Listed below are 18 crystals of 5 elements and their elastic constant C12, Poisson's ratio, Young's modulus and elastic constant C33, each computed in SevenNet with SevenNet-l3i5+D3(BJ). It cannot be concluded from these calculations that all of the crystals can be prepared, and some of them exist only on paper.

| crystal | C12 (GPa) | Poisson's ratio | Young's modulus (GPa) | C33 (GPa) |
|---|---|---|---|---|
| Na2InH4IO4 (P4/nmm) | 26.55 | 0.330 | 34 | 46.3 |
| Na2InH4BrO4 (P4/nmm) | 28.19 | 0.333 | 34 | 45.2 |
| KCdHCO3 (P-6m2) | 61.01 | 0.375 | 42 | 102.8 |
| KCdCClO3 (P-6m2) | 56.64 | 0.339 | 47 | 71.0 |
| BaGaBCl2O3 (P6_3/m) | 63.58 | 0.308 | 50 | 28.6 |
| BaGaBH2O3 (P6_3/m) | 68.99 | 0.352 | 64 | 97.3 |
| LiTaNbAgO6 (R3) | 125.21 | 0.372 | 66 | 83.3 |
| KLiTaNbO6 (R3) | 102.81 | 0.301 | 87 | 76.9 |
| Sr3TaGa3Si2O14 (P321) | 65.32 | 0.303 | 118 | 189.1 |
| Sr3TaAl3Si2O14 (P321) | 63.90 | 0.286 | 133 | 199.4 |
| LaScFeBiO6 (R3) | 66.96 | 0.176 | 141 | 92.7 |
| LaYScAlO6 (R3) | 115.68 | 0.307 | 172 | 219.1 |
| Y2AlGa3In2O12 (R3) | 157.04 | 0.324 | 181 | 221.4 |
| LiNbAgSbO6 (R3) | 92.03 | 0.293 | 188 | 234.5 |
| KLiNbSbO6 (R3) | 53.66 | 0.244 | 190 | 239.0 |
| NbInSiGeO8 (I-4m2) | 81.99 | 0.338 | 197 | 425.2 |
| NaLiNbSbO6 (R3) | 72.65 | 0.257 | 206 | 228.3 |
| ZrHfSiGeO8 (I-4) | 185.01 | 0.329 | 236 | 331.9 |

For the subset of 4 crystals that contain hydrogen, the average Young's modulus amounts to 44 GPa, whereas the other crystals average 144 GPa. In general, the Young's modulus is higher where the elastic constant C33 is higher. Compare KCdHCO3 and KLiTaNbO6: the elastic constant C33 is higher for KCdHCO3 (102.8 GPa against 76.9 GPa), whereas the Young's modulus of KCdHCO3 is lower (42 GPa against 87 GPa). This does not follow the tendency.